I ran PBEsol calculations in the unnamed plane-wave code for 15 crystals of space group I4mm and collected their density of states near the Fermi level and volume per atom in the table below.

```json
[
  {"crystal": "ZrTi3CrN5", "DOS within 0.2 eV of the Fermi level (states/eV per atom)": 0.366, "volume per atom (Å³)": 9.764},
  {"crystal": "VCrN2", "DOS within 0.2 eV of the Fermi level (states/eV per atom)": 0.481, "volume per atom (Å³)": 10.006},
  {"crystal": "HfTi2CN2", "DOS within 0.2 eV of the Fermi level (states/eV per atom)": 0.313, "volume per atom (Å³)": 10.328},
  {"crystal": "ZrHfSiN3", "DOS within 0.2 eV of the Fermi level (states/eV per atom)": 0.135, "volume per atom (Å³)": 10.583},
  {"crystal": "NiCuSn", "DOS within 0.2 eV of the Fermi level (states/eV per atom)": 0.380, "volume per atom (Å³)": 14.196},
  {"crystal": "BaSrIrO4", "DOS within 0.2 eV of the Fermi level (states/eV per atom)": 0.520, "volume per atom (Å³)": 14.234},
  {"crystal": "ThCoSi3", "DOS within 0.2 eV of the Fermi level (states/eV per atom)": 0.355, "volume per atom (Å³)": 16.030},
  {"crystal": "HfTi3Ge2", "DOS within 0.2 eV of the Fermi level (states/eV per atom)": 0.911, "volume per atom (Å³)": 16.517},
  {"crystal": "LaNi2SiSn", "DOS within 0.2 eV of the Fermi level (states/eV per atom)": 0.757, "volume per atom (Å³)": 17.982},
  {"crystal": "LiLaSi3", "DOS within 0.2 eV of the Fermi level (states/eV per atom)": 0.372, "volume per atom (Å³)": 18.129},
  {"crystal": "NbWO5", "DOS within 0.2 eV of the Fermi level (states/eV per atom)": 0.272, "volume per atom (Å³)": 18.256},
  {"crystal": "BaTiTeO2", "DOS within 0.2 eV of the Fermi level (states/eV per atom)": 0.302, "volume per atom (Å³)": 18.559},
  {"crystal": "LaNi2SiBi", "DOS within 0.2 eV of the Fermi level (states/eV per atom)": 0.574, "volume per atom (Å³)": 18.733},
  {"crystal": "SrGa3Pt", "DOS within 0.2 eV of the Fermi level (states/eV per atom)": 0.412, "volume per atom (Å³)": 20.111},
  {"crystal": "BaGa3Pt", "DOS within 0.2 eV of the Fermi level (states/eV per atom)": 0.487, "volume per atom (Å³)": 21.264}
]
```

There is no clear tendency linking density of states near the Fermi level and volume per atom among these entries. Among the entries, 4 crystals contain nitrogen. Their mean volume per atom is 10.170 Å³, while the others average 17.637 Å³. VCrN2 and BaGa3Pt have nearly the same density of states near the Fermi level (0.481 states/eV per atom and 0.487 states/eV per atom) but clearly different volumes per atom: 10.006 Å³ and 21.264 Å³.